Table of mean nearest-neighbour distance and maximum zone-centre phonon frequency without LO shift for crystals of space group P6_3/mmc

In this round I calculated mean nearest-neighbour distance and maximum zone-centre phonon frequency without LO shift for 18 crystals of space group P6_3/mmc using VASP with PBEsol, and I list the values here.

\begin{tabular}{lrr}
\hline
crystal & mean nearest-neighbour distance (Å) & max. phonon at Γ, no LO shift (cm⁻¹) \\
\hline
RbBr & 3.36 & 94 \\
Na3Bi & 3.16 & 185 \\
Ni2Sn & 2.50 & 262 \\
Na2S & 2.82 & 277 \\
Ti3Al & 2.79 & 322 \\
TiGe & 2.50 & 332 \\
LiTaTe2 & 2.81 & 348 \\
Li2MgPb & 2.83 & 352 \\
InC & 2.22 & 479 \\
Zr2RuN & 2.39 & 507 \\
Hf2RuC & 2.39 & 552 \\
NaTaO2 & 2.19 & 659 \\
TiBeSi & 2.29 & 706 \\
LaCuO2 & 1.95 & 707 \\
KLiO2 & 2.04 & 789 \\
LiScO2 & 1.86 & 922 \\
K3Mo2BrO7 & 2.13 & 958 \\
WN2 & 1.63 & 1138 \\
\hline
\end{tabular}

I find the largest mean nearest-neighbour distance for RbBr, at 3.36 Å, and the smallest mean nearest-neighbour distance for WN2, at 1.63 Å. I see a general tendency for a higher maximum zone-centre phonon frequency without LO shift to go with a smaller mean nearest-neighbour distance. The trend does not hold for Li2MgPb and Ni2Sn. Although the maximum zone-centre phonon frequency without LO shift of Li2MgPb is higher (352 cm⁻¹ compared with 262 cm⁻¹), its mean nearest-neighbour distance of 2.83 Å is larger than the 2.50 Å of Ni2Sn.